## Distance to the site's neighbours and substitution energy of tellurium-doped crystals

We report here the distance to the site's neighbours and substitution energy of 10 tellurium-doped crystals, each calculated with PBEsol in VASP.

```
crystal     crystal structure                      defect  mean distance to neighbours (Å)  substitution energy (eV)
WO3                    P4/nmm  Te-doped, cell of 32 atoms                             1.91                     5.467
BeSe              zinc blende  Te-doped, cell of 54 atoms                             2.36                     1.198
Al2Se3                     Cc  Te-doped, cell of 30 atoms                             2.53                     0.871
VCu3Se4                 P-43m  Te-doped, cell of 32 atoms                             2.53                     0.541
RbCu4S3                P4/mmm  Te-doped, cell of 32 atoms                             2.64                     0.601
Ga2SbP                  P-4m2  Te-doped, cell of 32 atoms                             2.75                     0.526
MgHgSe2                   R3m  Te-doped, cell of 28 atoms                             2.77                     0.636
AlIn4P5                   I-4  Te-doped, cell of 30 atoms                             2.85                     1.010
Al2In4Sb5P               P3m1  Te-doped, cell of 36 atoms                             2.85                     0.021
Pb2SeS                   R-3m  Te-doped, cell of 28 atoms                             3.15                     0.511
```

A higher substitution energy mostly goes together with a smaller distance to the site's neighbours. Exceptions do occur. Te-doped AlIn4P5 has a higher substitution energy than Te-doped VCu3Se4 (1.010 eV against 0.541 eV), yet its distance to the site's neighbours is larger (2.85 Å against 2.53 Å).

The defects are neutral, and their energies refer to atoms exchanged with the pure elements.